Calculated formation energy, density, volume per atom and degree of spin polarisation near the Fermi level of crystals that contain chromium

The table below gives the formation energy, density, volume per atom and degree of spin polarisation near the Fermi level of 7 crystals that contain chromium, all calculated with PBEsol in VASP 6.6.1.

\begin{tabular}{lrrrrr}
\hline
crystal & structure & formation energy (eV/atom) & density (g/cm³) & volume per atom (Å³) & degree of spin polarisation (\%) \\
\hline
MgCrPBr & Pmm2 & -0.28 & 3.19 & 24.364 & 100.00 \\
MgCrSi & C2 & 0.08 & 3.74 & 15.458 & 21.78 \\
BaCr3O4 & Cmmm & -1.66 & 4.86 & 15.251 & 59.11 \\
CrO2 & P4\_2/mnm & -2.00 & 5.00 & 9.302 & 99.99 \\
Ti3CrC2N2 & Cmmm & -1.14 & 5.52 & 9.306 & 42.13 \\
Ti4CrN5 & Immm & -1.68 & 5.70 & 9.128 & 2.11 \\
Cr2SbAs & Pmn2\_1 & 0.02 & 7.37 & 16.931 & 12.40 \\
\hline
\end{tabular}

Of the crystals listed, MgCrPBr has the largest volume per atom, at 24.364 Å³, and Ti4CrN5 the smallest, at 9.128 Å³. On the whole, the volume per atom is larger where the formation energy is higher. Compared with MgCrPBr, MgCrSi has the higher formation energy (0.08 eV/atom against −0.28 eV/atom) and yet the smaller volume per atom (15.458 Å³ against 24.364 Å³).